# Table of formation energy, mean nearest-neighbour distance and density for crystals of space group Pmma

For 15 crystals of space group Pmma, formation energy, mean nearest-neighbour distance and density were calculated with PET-OMat-S using UPET 0.3.1 and are tabulated below. The mean atomic mass is not calculated but follows from the formula.

\begin{tabular}{lrrrr}
\hline
crystal & mean atomic mass (u) & formation energy (eV/atom) & mean nearest-neighbour distance (Å) & density (g/cm³) \\
\hline
Al2CoIr & 76.3 & -0.582 & 2.53 & 9.596 \\
HfTiGe2 & 92.9 & -0.463 & 2.71 & 8.767 \\
IrMo & 144.1 & -0.338 & 2.73 & 15.996 \\
IrW & 188.0 & -0.305 & 2.74 & 20.555 \\
AgHgSI & 116.9 & -0.264 & 2.59 & 6.274 \\
InNi2Sb & 88.5 & -0.187 & 2.58 & 8.403 \\
RhW & 143.4 & -0.176 & 2.72 & 15.945 \\
Ti2AlBi & 82.9 & -0.066 & 2.87 & 7.186 \\
Cu3AuSn4 & 107.8 & -0.055 & 2.69 & 8.655 \\
Fe3Co & 56.6 & -0.037 & 2.46 & 8.175 \\
ZrNbCu2 & 77.8 & 0.020 & 2.62 & 7.900 \\
SrCa & 63.8 & 0.024 & 4.03 & 2.196 \\
CoW & 121.4 & 0.050 & 2.57 & 15.327 \\
Si4GeSn & 50.6 & 0.094 & 2.43 & 3.626 \\
CuRh & 83.2 & 0.117 & 2.57 & 10.506 \\
\hline
\end{tabular}

The density is highest for IrW (20.555 g/cm³) and lowest for SrCa (2.196 g/cm³). Crystals with a higher density mostly have a higher mean atomic mass.

Compared with AgHgSI, Al2CoIr has the higher density (9.596 g/cm³ against 6.274 g/cm³), yet its mean atomic mass of 76.3 u is lower than the 116.9 u of AgHgSI. Despite heavier atoms, AgHgSI is less dense than Al2CoIr. Each atom of AgHgSI takes up 30.9 Å³, each of Al2CoIr 13.2 Å³, and this explains the difference. The series CoW 15.327 g/cm³, RhW 15.945 g/cm³, IrW 20.555 g/cm³ changes one element down a group, and the density grows with each step. For the 3 crystals that contain tungsten, the density averages 17.276 g/cm³. The remaining crystals average 8.107 g/cm³.